Density and longitudinal speed of sound for a set of crystals that contain antimony

This table holds 15 crystals that contain antimony. Each row gives the density and longitudinal speed of sound, calculated with PET-OMat-S in UPET.

\begin{tabular}{lrr}
\hline
crystal & density (g/cm³) & longitudinal speed of sound (km/s) \\
\hline
Li2NbSbO6 (R-3) & 4.95 & 7.29 \\
Al3Ga2Sb3As2 (R3m) & 4.44 & 4.60 \\
Zr3Nb3SnSb (R3) & 8.00 & 4.30 \\
AlIn2Sb2P (P3m1) & 4.76 & 3.99 \\
AlGaIn2BSb5 (C2) & 5.28 & 3.91 \\
In2BSb2As (P3m1) & 5.56 & 3.72 \\
Sr2CaMgCu4Sb4 (C2/m) & 5.71 & 3.72 \\
InNi2Sb (Immm) & 9.01 & 3.51 \\
Na3Sb (P6\_3/mmc) & 2.65 & 3.51 \\
In5Sb3As2 (R3m) & 5.36 & 3.47 \\
LaAuSb2 (P4/nmm) & 9.09 & 3.30 \\
Ba2AlSb (Amm2) & 4.60 & 3.24 \\
Al2AgSn2Sb (P-6m2) & 6.22 & 3.16 \\
CdSnSb2 (P3m1) & 5.40 & 3.09 \\
Na3SbSe4 (I-43m) & 3.89 & 2.33 \\
\hline
\end{tabular}

The longitudinal speed of sound of Li2NbSbO6 is 7.29 km/s. This is the highest value here. The lowest value belongs to Na3SbSe4, at 2.33 km/s. In this table the density and the longitudinal speed of sound show no clear relation.